For 8 crystals of three elements, the table gives the mean nearest-neighbour distance, minimum optical phonon frequency and Young's modulus as calculated with PBE in VASP 6.6.1.

| crystal | structure | mean nearest-neighbour distance (Å) | min. optical phonon at Γ (cm⁻¹) | Young's modulus (GPa) |
|---|---|---|---|---|
| MgSnS2 | P4/mmm | 2.79 | 63 | 86 |
| ScInN2 | C2/m | 2.28 | 121 | 269 |
| HfGeO4 | P2_1/c | 1.94 | 65 | 273 |
| NbWO4 | Cmmm | 2.01 | 135 | 314 |
| YAl3N4 | Cmmm | 2.09 | 130 | 337 |
| Li2PbO2 | C2/c | 1.91 | -235 | 30 |
| SrMgTe4 | P2_1/c | 2.92 | 20 | 31 |
| Sc3InN | Pm-3m | 2.42 | 149 | 195 |

The Young's modulus and the minimum optical phonon frequency mostly rise together: crystals with a higher Young's modulus usually show a higher minimum optical phonon frequency. Compare HfGeO4 and Sc3InN: the first has the higher Young's modulus, 273 GPa against 195 GPa, but its minimum optical phonon frequency is lower, 65 cm⁻¹ against 149 cm⁻¹. The 3 crystals that contain nitrogen have a mean minimum optical phonon frequency of 133 cm⁻¹, the others one of 10 cm⁻¹. The minimum optical phonon frequency ranges from -235 cm⁻¹ for Li2PbO2 to 149 cm⁻¹ for Sc3InN. Where the table shows a negative phonon frequency, the mode is imaginary, and the structure cannot be stable in this form.